The table lists the longitudinal speed of sound and formation energy of 16 crystals of space group P4/mmm, which we calculate with PET-OMAD-S in UPET.

```
crystal	longitudinal speed of sound (km/s)	formation energy (eV/atom)
Ti2TaAl5	6.23	-0.3411
Al3Cu	5.88	-0.0882
TaNbP2	5.47	-0.5888
Ca2AsH	5.44	-0.9309
YTi2S4I	5.12	-1.3609
Ta2Al5Pt	5.12	-0.3122
Ta2NbRu3	4.82	-0.2725
MgZnSe2	4.79	-0.8272
Ge2SeS	4.61	-0.2460
GaPt6As	3.97	-0.2381
ZnAgPt2	3.95	-0.2781
CdSnTeSe	3.56	-0.3272
LuYIn6	3.35	-0.4277
Cs2AuPCl6	3.31	-1.0894
Cs2GaTlCl6	3.12	-1.3858
SnPbTe2	3.08	-0.3302
```

- SnPbTe2 gives the lowest longitudinal speed of sound we find in this table, 3.08 km/s, while Ti2TaAl5 gives the highest longitudinal speed of sound, 6.23 km/s.
- In this table, longitudinal speed of sound and formation energy show no clear relation.
- We find nearly the same longitudinal speed of sound for LuYIn6 and Cs2AuPCl6, 3.35 km/s and 3.31 km/s, while their values of formation energy, −0.4277 eV/atom and −1.0894 eV/atom, differ clearly.
- The mean longitudinal speed of sound comes to 5.74 km/s for the 3 crystals that contain aluminium and to 4.20 km/s for the others.